For 8 point defects in crystals that contain chlorine, the table reports gap between filled and empty levels and distance to the site's neighbours. All entries come from PBE calculations run in GPAW 26.7.0.

| crystal | crystal structure | defect | gap between filled and empty levels (eV) | mean distance to neighbours (Å) |
|---|---|---|---|---|
| Li4AgCl5 | R-3m | Hg-doped, cell of 30 atoms | 0.0 | 3.00 |
| Na4AgCl5 | Immm | I-doped, cell of 30 atoms | 2.6 | 3.06 |
| PbClF | P4/nmm | 12.5% In, −1.5% biaxial strain in the (001) plane | 0.4 | 2.33 |
| MgZnCl4 | – | 25% Cu, sheet | 0.5 | 2.49 |
| Tl3Br2Cl | P-6m2 | Pb-doped, −2.4% biaxial strain in the (0001) plane, cell of 24 atoms | 0.0 | 3.19 |
| Li6NiCl8 | Fm-3m | 16.7% Zn | 1.0 | 2.68 |
| LiCl | wurtzite | Br-doped, cell of 48 atoms | 5.7 | 2.52 |
| Cu3TeS3Cl | Cm | 8.33% Cd, −1.6% biaxial strain in the (10-10) plane | 0.0 | 2.55 |

Values of distance to the site's neighbours range from 2.33 Å for PbClF with 12.5% In up to 3.19 Å for Pb-doped Tl3Br2Cl. In this set, knowing the distance to the site's neighbours of a crystal says little about its gap between filled and empty levels. Br-doped LiCl and Cu3TeS3Cl with 8.33% Cd have nearly the same distance to the site's neighbours (2.52 Å and 2.55 Å) but clearly different gap between filled and empty levels: 5.7 eV against 0.0 eV.